Below, 10 point defects in crystals that contain nitrogen are listed together with their gap between filled and empty levels and defect formation energy, which were obtained from r2SCAN calculations in GPAW 26.7.0.

| crystal | crystal structure | defect | gap between filled and empty levels (eV) | defect formation energy (eV) |
|---|---|---|---|---|
| B2PN | R3m | B-on-P antisite, cell of 28 atoms | 0.00 | 0.9 |
| Si3N4 | I-43d | N vacancy, cell of 27 atoms | 0.00 | 3.8 |
| TiWN2 | Pmm2 | W vacancy, cell of 31 atoms | 0.00 | 2.2 |
| Hf3N4 | I-43d | N vacancy, cell of 27 atoms | 0.00 | 0.6 |
| Zn4Si3GeN8 | P1 | Zn vacancy (site 1 of 4), cell of 31 atoms | 0.04 | 5.3 |
| B3P2N | Imm2 | B-on-P antisite, cell of 30 atoms | 0.35 | 2.4 |
| AlIn5N6 | P3m1 | Al-on-In antisite (site 2 of 5), cell of 36 atoms | 0.50 | -2.8 |
| AlIn2N3 | P3m1 | O interstitial, cell of 25 atoms | 0.78 | -0.2 |
| Al3InN4 | P-43m | Al-on-In antisite, cell of 32 atoms | 3.16 | -3.3 |
| SiGeN2O | Cc | Si-on-Ge antisite, cell of 30 atoms | 4.56 | -2.8 |

Crystals with a higher defect formation energy tend to have a smaller gap between filled and empty levels. One exception is given by the B-on-P antisite in B3P2N, whose defect formation energy (2.4 eV) is higher than that of the N vacancy in Hf3N4 (0.6 eV) while its gap between filled and empty levels (0.35 eV) is larger than that of the N vacancy in Hf3N4 (0.00 eV). For the 3 entries that contain indium, the mean defect formation energy comes to -2.1 eV. The other entries give a mean of 1.8 eV.